## Crystals of three elements: band gaps

This table contains 11 crystals of three elements. Their band gaps were computed with PBE+D2 in Quantum ESPRESSO. Prior to these calculations, the structures were relaxed with PBEsol. The mean atomic mass listed in the table is obtained from the formula alone.

| crystal | structure | mean atomic mass (u) | band gap (eV) |
|---|---|---|---|
| MgZnO2 | P3m1 | 30 | 1.830 |
| MgZnO2 | Pmc2_1 | 30 | 2.155 |
| GaAlN2 | R3m | 31 | 2.585 |
| Zn3CdO4 | P3m1 | 47 | 0.220 |
| ScInN2 | P4/mmm | 47 | 0.626 |
| Ca3SnO | Pm-3m | 51 | 0.000 |
| Al2CuRu | P4/mmm | 55 | 0.000 |
| CaRu2P2 | I4/mmm | 61 | 0.000 |
| ScNbGa2 | P4/mmm | 69 | 0.000 |
| Cd4SeS3 | P3m1 | 78 | 0.825 |
| MnCuPd2 | Heusler | 83 | 0.000 |

The 3 crystals that contain zinc have a mean band gap of 1.402 eV, against 0.504 eV for the remaining ones. Crystals with a higher mean atomic mass tend to have a smaller band gap. One departure is seen for Cd4SeS3, whose mean atomic mass of 78 u is higher than the 51 u of Ca3SnO, while its band gap of 0.825 eV is larger than the 0.000 eV of Ca3SnO.